Calculated formation energy and lattice parameter a of crystals of space group R-3m that contain nitrogen

This page gives calculated formation energy and lattice parameter a for 8 crystals of space group R-3m that contain nitrogen. The calculations were done in SevenNet 0.13.0 at the SevenNet-0+D3(BJ) level. Keep in mind that the mean atomic mass is worked out from the formula alone.

```
crystal    formation energy (eV/atom)  mean atomic mass (u)  a (Å)
HfIN                            -1.69                 106.5   3.67
ZrNCl                           -1.92                  46.9   3.62
Y6ScInN8                        -1.64                  50.3   3.41
Sc4AlN5                         -1.95                  27.7   3.10
ScGa6InN8                       -0.40                  43.1   3.06
ScAl6InN8                       -1.22                  27.1   2.94
MgSiN2                          -1.15                  20.1   2.82
ZnSiN2                          -0.57                  30.4   2.81
```

In terms of formation energy, Sc4AlN5 sits at the low end with -1.95 eV/atom and ScGa6InN8 at the high end with -0.40 eV/atom. There is a rough trend that the formation energy is lower where the lattice parameter a is larger. The trend breaks for HfIN and Sc4AlN5. HfIN has a lattice parameter a of 3.67 Å and Sc4AlN5 one of 3.10 Å, yet the formation energy is -1.69 eV/atom for HfIN and -1.95 eV/atom for Sc4AlN5, so higher for HfIN.

Not every crystal in this list is necessarily one that can be made, since calculations of this kind don't show that, and some exist only on paper.